For 18 point defects in crystals that contain vanadium, the change in volume per atom and density of states near the Fermi level were calculated with PBEsol using VASP 6.6.1, and the results are given below.

| crystal | crystal structure | defect | change in volume (%) | DOS within 0.4 eV of the Fermi level (states/eV per atom) |
|---|---|---|---|---|
| V3Cr | Fm-3m | Ta-doped, cell of 32 atoms | 1.309 | 1.34 |
| VO2 | P4_2/mnm | 12.5% W | 2.965 | 0.50 |
| Li2HfVO4 | P4/mmm | 25% Ag | 5.693 | 0.25 |
| TiVSi4 | P2_1/m | 6.25% Zn | 0.245 | 0.39 |
| VMn | CsCl type | In-doped, cell of 32 atoms | 1.881 | 0.57 |
| V3Ir | Pm-3n | 12.5% Ni | -0.807 | 0.88 |
| Zr4VC5 | R-3m | 20% B | 2.268 | 0.34 |
| V2InC | P6_3/mmc | 12.5% Cl, +1.5% biaxial strain in the (0001) plane | 1.002 | 0.70 |
| HfTiV2O8 | Immm | 4.17% N | 2.164 | 0.33 |
| VMoN2 | P3m1 | 12.5% Fe | 0.020 | 0.45 |
| V2H | I4_1/amd | 6.25% Ni | -0.996 | 0.66 |
| V | bcc | Mo-doped, cell of 32 atoms | 0.522 | 1.55 |
| TiTa4VC4 | C2/m | 12.5% Mo | -0.941 | 0.34 |
| VN | NiAs type | 12.5% S | 6.577 | 0.50 |
| ZrTiVN3 | P3m1 | 16.7% C | 1.085 | 0.47 |
| HfTi4VN6 | P3m1 | 16.7% O | 1.221 | 0.47 |
| Ta2VC3 | I4/mmm | 25% Sc | 0.427 | 0.42 |
| VZn3 | Cu3Au type | Cr-doped, cell of 32 atoms | -0.462 | 0.49 |

At the upper end of the range of density of states near the Fermi level lies Mo-doped V with 1.55 states/eV per atom. At the lower end lies Li2HfVO4 with 25% Ag with 0.25 states/eV per atom. Within this set of crystals, the density of states near the Fermi level cannot be inferred from the change in volume per atom, since no clear connection between the two is present.